# Results for films that contain mercury: calculated electron affinity, band gap and ionisation energy

The 8 films that contain mercury considered here were each calculated with r2SCAN, using VASP, and their electron affinity, band gap and ionisation energy are collected in the table. All structures were first relaxed using PBEsol, and the present calculations were performed on these relaxed structures.

| crystal | crystal structure | film | electron affinity (eV) | band gap (eV) | ionisation energy (eV) |
|---|---|---|---|---|---|
| HgGeSb2(11-20) | R3m | 4.5 Å | 4.437 | 0.56 | 5.0 |
| CdHg2Te2Se(010) | – | 14 Å, Se at the surface | 4.757 | 0.65 | 5.4 |
| HgGeS(11-20) | – | 9 Å, Ge at the surface | 4.297 | 0.72 | 5.0 |
| HgSe(11-20) | wurtzite | 10.9 Å | 4.786 | 0.77 | 5.6 |
| CdHg2Te3(010) | Imm2 | 6.9 Å | 3.978 | 1.32 | 5.3 |
| MgHgTeSe(11-20) | R3m | 11.1 Å | 4.259 | 1.32 | 5.6 |
| Zn3CdHgS5(11-20) | R3m | 5.9 Å | 3.952 | 2.16 | 6.1 |
| Mg2ZnHg2Te5(010) | Cm | 4.5 Å | 3.339 | 2.29 | 5.6 |

In the majority of cases, the crystals of higher ionisation energy are also those of larger band gap. One departure from the trend concerns HgSe(11-20) and CdHg2Te3(010). With 5.6 eV against 5.3 eV, HgSe(11-20) has the higher ionisation energy, but its band gap (0.77 eV) is smaller than that of CdHg2Te3(010) (1.32 eV).